**Calculated densities for a set of crystals of space group F-43m**

Here we give the densities for 17 crystals of space group F-43m. These are calculated values, obtained with MACE-MPA-0 in MACE 0.3.16. The mean atomic mass column needs no calculation, since it is fixed by the formula of each crystal.

```
crystal,density (g/cm³),mean atomic mass (u)
Li5SbO,2.385,25
BaCaNbFeO6,5.296,42
KSrTiBiO6,5.817,48
BaZrTiSnO6,5.905,49
Cr4AlCuTe8,5.908,94
Ga4InAuSe8,6.054,87
BaLaAgTeO6,6.703,61
BaSrFeBiO6,6.792,59
TiAlCuRh,7.082,60
Ni4CuAgTe8,7.131,102
CrCoRuSi,8.180,60
Li2GaPt,8.239,70
Ni2CuAg,9.230,72
TaAlNiAg,10.223,94
MnNiPtGe,11.281,95
HfPd5,11.780,118
TaAlCuPt,12.928,117
```

The density ranges from 2.385 g/cm³ for Li5SbO to 12.928 g/cm³ for TaAlCuPt. On the whole, the higher the density, the higher the mean atomic mass. CrCoRuSi goes against the trend when set beside Cr4AlCuTe8. Its density is higher, 8.180 g/cm³ against 5.908 g/cm³, while its mean atomic mass is lower, 60 u against 94 u. For Cr4AlCuTe8 the volume per atom is 26.488 Å³, while for CrCoRuSi it is 12.185 Å³. This difference is why Cr4AlCuTe8 is the less dense crystal, even though its atoms are heavier. A calculation of this type does not establish that a crystal can be made, and several of the crystals here exist only on paper.